For each of 7 crystals of space group R3, the formation energy, elastic constant C13 and elastic constant C12 were calculated using PET-MAD-S 1.6+D3(BJ) as implemented in UPET, and the results are collected in the following table.

| crystal | formation energy (eV/atom) | C13 (GPa) | C12 (GPa) |
|---|---|---|---|
| Ru4Ge3Pb | −0.0360 | 92.2 | 110 |
| Ru4SiGe3 | −0.3850 | 92.6 | 111 |
| Al2Ga3InP6 | −0.5395 | 36.6 | 54 |
| SbAsI6 | −0.5645 | 5.6 | 7 |
| BiSbI6 | −0.7266 | 5.6 | 7 |
| InSbI6 | −0.7836 | 4.8 | 8 |
| ScSbI6 | −1.1781 | 4.9 | 7 |

In most cases, a crystal whose formation energy is higher also has an elastic constant C13 that is higher. Ru4Ge3Pb and Ru4SiGe3 depart from this trend: Ru4Ge3Pb has the higher formation energy (−0.0360 eV/atom against −0.3850 eV/atom), yet its elastic constant C13 is lower (92.2 GPa against 92.6 GPa). Across the table, the formation energy is highest for Ru4Ge3Pb (−0.0360 eV/atom) and lowest for ScSbI6 (−1.1781 eV/atom). The mean formation energy is −0.8132 eV/atom for the 4 crystals that contain antimony and −0.3202 eV/atom for those that do not.